Below are 8 germanium vacancies with their defect formation energy and maximum gap near the Fermi level, as calculated in CP2K 2026.2 with LDA.

```
crystal     crystal structure                                                defect  defect formation energy (eV)  max. gap near the Fermi level (eV)
GeBi2Te4                  R3m                          Ge vacancy, cell of 27 atoms                          1.08                                 0.4
GeSnO2                 P4/nmm                          Ge vacancy, cell of 31 atoms                          1.12                                 0.6
Si3Ge3N8                 R-3m            Ge vacancy (4-fold site), cell of 27 atoms                          8.68                                 2.4
ScGe2SbTe5               P3m1            Ge vacancy (site 2 of 2), cell of 35 atoms                          0.47                                 0.3
Ge2Sb2Te5               P-3m1                          Ge vacancy, cell of 35 atoms                          0.30                                 0.3
GeSb2Te4                  R3m                          Ge vacancy, cell of 27 atoms                          0.92                                 0.3
Ge2SnTe2Se               P3m1  Ge vacancy (next to 3 Se and 3 Te), cell of 23 atoms                          0.49                                 0.4
ZnGeP2                  I-42d                          Ge vacancy, cell of 31 atoms                          4.12                                 0.8
```

The highest defect formation energy in the table belongs to the Ge vacancy in Si3Ge3N8 (8.68 eV), the lowest defect formation energy to the Ge vacancy in Ge2Sb2Te5 (0.30 eV). There is a rough trend that the maximum gap near the Fermi level is larger where the defect formation energy is higher. The Ge vacancy in GeSb2Te4 and the Ge vacancy in Ge2SnTe2Se go the other way. Although the defect formation energy of the Ge vacancy in GeSb2Te4 (0.92 eV) is higher than that of the Ge vacancy in Ge2SnTe2Se (0.49 eV), the maximum gap near the Fermi level of the Ge vacancy in GeSb2Te4 (0.3 eV) is smaller than that of the Ge vacancy in Ge2SnTe2Se (0.4 eV). The 5 crystals that contain tellurium have a mean defect formation energy of 0.65 eV, the others one of 4.64 eV. The defect energies refer to neutral defects, with atoms taken from or given to the pure elements.